Computed maximum atomic spin moment and formation energy for a set of crystals that contain chromium

Calculations with PBEsol in VASP 6.6.1 provided the maximum atomic spin moment and formation energy of 9 crystals that contain chromium, which are presented in the following table. The mean atomic mass given in the table is not a calculated quantity. It follows directly from the chemical formula.

| crystal | structure | max. spin moment of an atom (μB) | formation energy (eV/atom) | mean atomic mass (u) |
|---|---|---|---|---|
| Cs2KCrF6 | Fm-3m | 2.8 | −2.85 | 47 |
| CrPO4 | Cmcm | 2.8 | −2.17 | 24 |
| MgCr4NiO8 | F-43m | 2.7 | −1.91 | 30 |
| ZnCr4CoO8 | F-43m | 2.9 | −1.76 | 33 |
| ZrTi3CrN5 | Cm | 1.9 | −1.62 | 36 |
| Ti3Nb2Cr3N8 | Pm | 2.1 | −1.24 | 37 |
| CrNiP | P-62m | 0.7 | −0.39 | 47 |
| CrBe2Co | Heusler | 2.1 | −0.05 | 32 |
| Cr5Fe | Cmmm | 1.3 | 0.06 | 53 |

The formation energy ranges from −2.85 eV/atom for Cs2KCrF6 to 0.06 eV/atom for Cr5Fe. The data suggest an inverse tendency: where the maximum atomic spin moment is larger, the formation energy is usually lower. One departure from the trend concerns ZnCr4CoO8 and Cs2KCrF6. With 2.9 μB against 2.8 μB, ZnCr4CoO8 has the larger maximum atomic spin moment, but its formation energy (−1.76 eV/atom) is higher than that of Cs2KCrF6 (−2.85 eV/atom). The 3 crystals that contain oxygen have a mean formation energy of −1.95 eV/atom, compared with −1.02 eV/atom for the remaining ones.